### Density, band gap and mean nearest-neighbour distance of crystals that contain caesium

This table contains 8 crystals that contain caesium with their density, band gap and mean nearest-neighbour distance, calculated with PBE in VASP. Mean atomic masses are obtained from the formulas and are independent of the calculations.

```
crystal     structure  mean atomic mass (u)  density (g/cm³)  band gap (eV)  mean nearest-neighbour distance (Å)
Cs2SiF6         Fm-3m                    45             3.64          6.897                               2.0637
CsLiBr2        P4/nmm                    75             3.60          4.130                               2.8700
Cs3SbAsI9        P3m1                   124             4.34          1.560                               3.1858
CsRbSb4S8          P1                    69             3.69          1.411                               2.5468
Cs4LiAgBi2       C2/m                   133             4.78          0.625                               3.4037
CsHfCuN2        P-4m2                    81             6.72          0.276                               2.3304
Cs6AsP          P-6m2                   113             3.78          0.000                               3.6900
CsLaIrO4         I4mm                    75             8.19          0.000                               2.1900
```

The largest value of mean nearest-neighbour distance belongs to Cs6AsP (3.6900 Å), the smallest to Cs2SiF6 (2.0637 Å). In most cases, the larger the mean nearest-neighbour distance, the higher the mean atomic mass. One exception: mean nearest-neighbour distance is 2.8700 Å for CsLiBr2 and 2.3304 Å for CsHfCuN2, while mean atomic mass is 75 u for CsLiBr2 and 81 u for CsHfCuN2, so the mean atomic mass of CsLiBr2 is lower despite its larger mean nearest-neighbour distance. Band gaps calculated with PBE are usually smaller than measured ones.